Computed volume per atom, transverse speed of sound and Young's modulus for a set of crystals that contain strontium

Calculated values of volume per atom, transverse speed of sound and Young's modulus are given for 19 crystals that contain strontium. All calculations were carried out in UPET 0.3.1 at the PET-OMAD-S level.

```
crystal               volume per atom (Å³)  transverse speed of sound (km/s)  Young's modulus (GPa)
SrTl (CsCl type)                      32.7                             1.215                     29
SrIn2 (P6/mmm)                        28.9                             1.630                     41
SrAg (P4/mmm)                         28.4                             1.712                     43
SrWS4 (I4_1/a)                        25.1                             1.719                     35
SrMoS4 (I4_1/a)                       24.8                             1.822                     31
Sr3Zn6Sb3As2P (P31m)                  23.7                             1.932                     56
Ba3SrBr2N2 (Pm)                       27.3                             1.975                     52
SrCa7 (P-6m2)                         41.9                             2.065                     20
SrCaCd4As4 (C2/m)                     24.3                             2.196                     73
SrGeTeS6 (P-31c)                      24.4                             2.226                     48
SrMg2Si2 (P-3m1)                      25.5                             2.237                     34
SrAlSnH (P3m1)                        21.4                             2.523                     71
BaSr3S4 (Pm-3m)                       28.1                             2.756                     74
SrSi2 (P4_332)                        22.8                             2.974                     79
Sr3CaF8 (Pm-3m)                       15.2                             2.992                     95
SrO (NiAs type)                       16.5                             3.059                    123
SrO (rock salt)                       16.8                             3.304                    138
SrCa3Si8 (C222)                       20.5                             3.646                     96
SrB2C2 (I4/mcm)                       11.6                             4.961                    228
```

- When the crystals are compared in pairs, the one with the higher transverse speed of sound usually also has the higher Young's modulus.
- Compare SrCa7 and SrIn2: the transverse speed of sound is higher for SrCa7 (2.065 km/s against 1.630 km/s), whereas the Young's modulus of SrCa7 is lower (20 GPa against 41 GPa). This does not follow the tendency.
- The transverse speeds of sound range from 1.215 km/s for SrTl to 4.961 km/s for SrB2C2.